Using PBEsol in Quantum ESPRESSO, we calculated the change in volume per atom and distance to the site's neighbours of 9 point defects in crystals that contain magnesium, which the table below summarizes.

```
crystal	crystal structure	defect	change in volume (%)	mean distance to neighbours (Å)
Mg2Au3	P-3m1	25% Pb	3.6	3.13
MgRuSn4	I4/mcm	Fe-doped, cell of 24 atoms	-0.6	2.80
Li2MgSi	P-43m	Zn-doped, cell of 32 atoms	-0.1	2.59
BaMg4Si3	P4/mmm	16.7% Ge	0.6	2.48
Mg2Zn2Se3S	P3m1	P-doped, cell of 32 atoms	0.4	2.44
KMgF3	cubic perovskite	12.5% Bi	9.8	2.27
MgGaInO4	R3m	25% N	2.9	2.20
MgO	rock salt	6.25% Ga	2.1	2.18
MgZnO2	R-3m	N-doped, cell of 28 atoms	0.4	2.11
```

The change in volume per atom is largest for KMgF3 with 12.5% Bi (9.8 %) and smallest for Fe-doped MgRuSn4 (−0.6 %). In this table, the change in volume per atom and the distance to the site's neighbours vary largely independently of each other.